The following 7 films with (11-20) faces that contain selenium were calculated with PBEsol. The program was VASP. The table shows their ionisation energy, electron affinity and band gap.

```
crystal            crystal structure                    film  ionisation energy (eV)  electron affinity (eV)  band gap (eV)
InCuSe2(11-20)                   R3m                   6.1 Å                    4.86                     4.6          0.240
ZnCdHgSe3(11-20)                P3m1                  10.5 Å                    5.53                     4.6          0.962
CdHgSeS(11-20)                     –  8 Å, Se at the surface                    5.73                     4.4          1.308
ZnCd2Te2Se(11-20)               P3m1                   8.8 Å                    5.38                     4.0          1.403
Gd2SeO2(11-20)                 P-3m1                   3.9 Å                    4.77                     2.8          2.000
Zn3Hg2SeS4(11-20)                R3m                   4.0 Å                    5.84                     3.8          2.060
Mg3ZnSe4(11-20)                 R-3m                   3.8 Å                    6.38                     3.6          2.828
```

On the whole, the band gap is smaller where the electron affinity is larger. This is a tendency, not a law. Not every pair follows this. Zn3Hg2SeS4(11-20) has an electron affinity of 3.8 eV, and Gd2SeO2(11-20) one of 2.8 eV. The band gap of Zn3Hg2SeS4(11-20) is larger, however, at 2.060 eV compared with 2.000 eV. Consider the 3 crystals that contain cadmium. Their mean electron affinity is 4.3 eV. The remaining crystals average 3.7 eV.